# Mean nearest-neighbour distance, bulk modulus and elastic constant C11 of crystals of space group P-3m1

The mean nearest-neighbour distance, bulk modulus and elastic constant C11 given here for 15 crystals of space group P-3m1 are calculated values (SevenNet-l3i5, SevenNet).

```
crystal      mean nearest-neighbour distance (Å)  bulk modulus (GPa)  C11 (GPa)
LiTi2O3                                     2.10              134.14      221.5
Ba3Zr2SnO9                                  2.28              148.27      262.7
LuGa2InO6                                   2.01              167.06      250.1
Ba3ZrSn2O9                                  2.27              145.38      262.2
Sr2MnSnO6                                   2.09               68.68      116.8
Ce2SnO6                                     2.28              180.81      255.2
Ba2SrHf3O9                                  2.26              159.85      285.8
ScInCu2O4                                   1.93              125.96      162.9
LaAl2Pb2                                    2.95               47.41       71.0
Zr3HfTi2N6                                  2.22              253.24      412.6
Hf2AlC3                                     2.27              192.13      405.8
CoCu3Sn4                                    2.59               91.04      105.2
Ti3Nb3Al2C4                                 2.27              180.09      314.6
AlGa2InO6                                   1.98              185.06      270.8
LaLuAl2O6                                   1.95              161.54      202.2
```

The highest bulk modulus in the table is found for Zr3HfTi2N6, with 253.24 GPa. The lowest bulk modulus is that of LaAl2Pb2, with 47.41 GPa. The elastic constant C11 tends to increase with the bulk modulus: crystals whose bulk modulus is higher mostly have a higher elastic constant C11.

Although the bulk modulus of Ce2SnO6 (180.81 GPa) is higher than that of Ba2SrHf3O9 (159.85 GPa), the elastic constant C11 of Ce2SnO6 (255.2 GPa) is lower than that of Ba2SrHf3O9 (285.8 GPa). For the 3 crystals that contain hafnium, the mean bulk modulus is 201.74 GPa. For the remaining crystals it is 136.29 GPa.